The volume per atom, formation energy, density and effective electron mass of crystals that contain silver from calculation

Every value in the table below is a calculated one: SIESTA 5.4.2 was used with vdW-DF-C09 to obtain the volume per atom, formation energy, density and effective electron mass of 6 crystals that contain silver.

| crystal | structure | volume per atom (Å³) | formation energy (eV/atom) | density (g/cm³) | electron mass (mₑ) |
|---|---|---|---|---|---|
| LiIn2AgTe4 | I-4 | 33.40 | -0.35 | 5.31 | 0.10 |
| K4AgAuSb2 | C2/m | 31.68 | -0.45 | 4.62 | 0.34 |
| K4AgAuSbAs | Cm | 29.84 | -0.46 | 4.58 | 0.33 |
| ZnAg2GeTe2Se2 | P1 | 26.59 | -0.11 | 5.99 | 0.09 |
| AgBiCl4 | C2/m | 26.33 | -1.01 | 4.82 | 0.73 |
| Ag2PbS2 | P-3m1 | 21.54 | -0.37 | 7.51 | 0.14 |

A higher formation energy and a smaller effective electron mass tend to go together in these crystals, even if not every crystal fits the pattern. Look at K4AgAuSb2 and K4AgAuSbAs to see that the rule is not strict: K4AgAuSb2 has a higher formation energy (-0.45 eV/atom against -0.46 eV/atom), but a larger effective electron mass (0.34 mₑ against 0.33 mₑ). The effective electron mass ranges from 0.09 mₑ for ZnAg2GeTe2Se2 up to 0.73 mₑ for AgBiCl4.